# Computed lattice parameters a for crystals with the cubic perovskite structure

We report here the lattice parameters a of 6 crystals with the cubic perovskite structure, as calculated at the PBE level in GPAW 26.7.0. The column for mean atomic mass requires no calculation, since it is fixed by the formula of each crystal.

```json
[
  {"crystal": "LaFeTe3", "a (Å)": 5.2076, "mean atomic mass (u)": 116},
  {"crystal": "CaPbO3", "a (Å)": 4.2348, "mean atomic mass (u)": 59},
  {"crystal": "LaFeO3", "a (Å)": 3.8838, "mean atomic mass (u)": 49},
  {"crystal": "LaFeS3", "a (Å)": 4.5912, "mean atomic mass (u)": 58},
  {"crystal": "KZnF3", "a (Å)": 4.1234, "mean atomic mass (u)": 32},
  {"crystal": "LaFeSe3", "a (Å)": 4.8453, "mean atomic mass (u)": 86}
]
```

At 5.2076 Å, the lattice parameter a of LaFeTe3 is the largest in the set. The smallest value, 3.8838 Å, belongs to LaFeO3. The lattice parameter a and the mean atomic mass broadly increase together across the table. LaFeS3 and CaPbO3 depart from this pattern: with 4.5912 Å against 4.2348 Å, LaFeS3 has the larger lattice parameter a, yet its mean atomic mass of 58 u is lower than the 59 u found for CaPbO3.